**Values of longitudinal speed of sound, mean nearest-neighbour distance, shear modulus and Debye temperature calculated for crystals of space group I-4**

Calculations with PET-OMAD-S, carried out in UPET 0.3.1, provided the longitudinal speed of sound, mean nearest-neighbour distance, shear modulus and Debye temperature of the 7 crystals of space group I-4 given in the table.

| crystal | longitudinal speed of sound (km/s) | mean nearest-neighbour distance (Å) | shear modulus (GPa) | elastic Debye temperature (K) |
|---|---|---|---|---|
| BeSO4 | 5.733 | 1.50 | 36 | 547.5 |
| Cd2SiGeP4 | 5.343 | 2.34 | 36 | 342.7 |
| NaSrLiGeS4 | 4.293 | 2.42 | 13 | 246.8 |
| GaAuSnS4 | 3.355 | 2.34 | 18 | 214.1 |
| ZnCdBi4S8 | 3.621 | 2.52 | 20 | 206.6 |
| GaInCu2Te4 | 3.586 | 2.60 | 20 | 201.0 |
| ZrSnSe4 | 1.857 | 2.54 | 4 | 99.3 |

With 5.733 km/s, BeSO4 has the highest longitudinal speed of sound of all crystals in the table, whereas the longitudinal speed of sound of ZrSnSe4 is lowest, at 1.857 km/s. Where the Debye temperature is higher, the longitudinal speed of sound is mostly higher too. This trend is not followed by GaAuSnS4 and ZnCdBi4S8. For GaAuSnS4, the Debye temperature is 214.1 K and the longitudinal speed of sound is 3.355 km/s, while for ZnCdBi4S8 they are 206.6 K and 3.621 km/s. Thus the Debye temperature of GaAuSnS4 is higher, but its longitudinal speed of sound is lower.